The table holds calculated densities of states near the Fermi level. It covers 6 crystals that contain titanium. The calculations used RPBE in SIESTA. Structures: relaxed first with PBEsol, a separate method. Unlike the other columns, the mean atomic mass follows from the formula.

| crystal | structure | mean atomic mass (u) | DOS within 0.2 eV of the Fermi level (states/eV per atom) |
|---|---|---|---|
| Ti3Sn | P6_3/mmc | 65.6 | 1.021 |
| Ti2Ru3Mo | P4/mmm | 82.5 | 0.633 |
| ZrTiVN3 | I4mm | 38.7 | 0.547 |
| TiNbGe2 | Cmmm | 71.5 | 0.518 |
| ZrTiVN3 | P3m1 | 38.7 | 0.508 |
| TiAl2 | Cmmm | 33.9 | 0.427 |

The density of states near the Fermi level is highest for Ti3Sn, 1.021 states/eV per atom, and lowest for TiAl2, 0.427 states/eV per atom. There is a positive tendency. Where the mean atomic mass is higher, the density of states near the Fermi level is mostly higher too. Not every pair fits. For Ti2Ru3Mo the mean atomic mass is 82.5 u and the density of states near the Fermi level is 0.633 states/eV per atom. For Ti3Sn they are 65.6 u and 1.021 states/eV per atom. The density of states near the Fermi level of Ti2Ru3Mo is lower, although its mean atomic mass is higher.